The lattice parameter c, elastic constant C33, Fermi velocity and Young's modulus of crystals of the CdI2 type

Here we summarize rev-vdW-DF2 calculations in VASP of the lattice parameter c, elastic constant C33, Fermi velocity and Young's modulus for 7 crystals of the CdI2 type.

| crystal | c (Å) | C33 (GPa) | mean Fermi velocity (×10⁵ m/s) | Young's modulus (GPa) |
|---|---|---|---|---|
| GeSe2 | 6.0533 | 26.5 | 3.296 | 42.6 |
| HfTe2 | 6.6778 | 40.8 | 4.637 | 52.8 |
| ZrTe2 | 6.6593 | 47.7 | 4.822 | 53.5 |
| TiTe2 | 6.5178 | 47.3 | 4.201 | 56.8 |
| TaSe2 | 6.2779 | 48.9 | 5.301 | 74.8 |
| TaS2 | 5.8932 | 52.3 | 5.367 | 87.8 |
| VS2 | 5.7587 | 48.3 | 3.160 | 91.0 |

In this table, VS2 has the highest Young's modulus, at 91.0 GPa, and GeSe2 the lowest, at 42.6 GPa. There is a tendency for the elastic constant C33 and the Young's modulus to rise together, so a higher elastic constant C33 usually comes with a higher Young's modulus. Compare ZrTe2 and TiTe2. The elastic constant C33 is higher for ZrTe2 (47.7 GPa against 47.3 GPa), but the Young's modulus of ZrTe2 is lower (53.5 GPa against 56.8 GPa), contrary to the trend. Averaged over the 3 crystals that contain tellurium, the Young's modulus is 54.4 GPa. For the rest of the table it is 74.0 GPa. Along TiTe2 56.8 GPa, ZrTe2 53.5 GPa, HfTe2 52.8 GPa, where one element moves down its group and the rest stays the same, the Young's modulus goes down at every step. The elastic constant C33 of ZrTe2 (47.7 GPa) is close to that of VS2 (48.3 GPa), yet their Young's modulus differs clearly, at 53.5 GPa and 91.0 GPa.